For 11 crystals that contain arsenic, the longitudinal speed of sound, elastic constant C44, transverse speed of sound and volume per atom were obtained from MACE-MPA-0 calculations carried out with MACE, and the results are collected in the following table.

```
crystal    structure  longitudinal speed of sound (km/s)  C44 (GPa)  transverse speed of sound (km/s)  volume per atom (Å³)
BAs        rock salt                                6.75      70.08                              3.81                  12.7
FeMoAsP         P3m1                                6.34     168.39                              3.47                  13.9
CaNbAsO6        P312                                6.18      35.02                              3.29                  13.0
GaAlAs2        P-4m2                                5.24      47.09                              2.80                  23.6
Ga5AsP3N         R3m                                5.25      34.39                              2.75                  19.5
Ni2SbAs        P-6m2                                4.77      52.86                              2.47                  16.2
AlGaInAs3       P3m1                                4.53      22.54                              2.36                  25.6
AsTe       rock salt                                3.72      12.86                              2.02                  25.9
In5As4N          R3m                                3.94      17.59                              1.89                  26.7
Ge3Sn3As8       R-3m                                3.50       9.66                              1.39                  25.4
Mg2AuAs      Heusler                                3.39       7.50                              1.14                  19.0
```

- The extremes of the volume per atom in this set are In5As4N, at 26.7 Å³, and BAs, at 12.7 Å³, the former being the largest and the latter the smallest.
- A larger volume per atom is usually accompanied by a lower transverse speed of sound in this table.
- Not every pair follows the trend. AlGaInAs3, whose volume per atom is larger than that of Mg2AuAs (25.6 Å³ versus 19.0 Å³), has a transverse speed of sound of 2.36 km/s, which is higher than the 1.14 km/s found for Mg2AuAs.

Not every crystal considered here is necessarily one that can be made, because calculations of this kind do not show this, and some exist only on paper.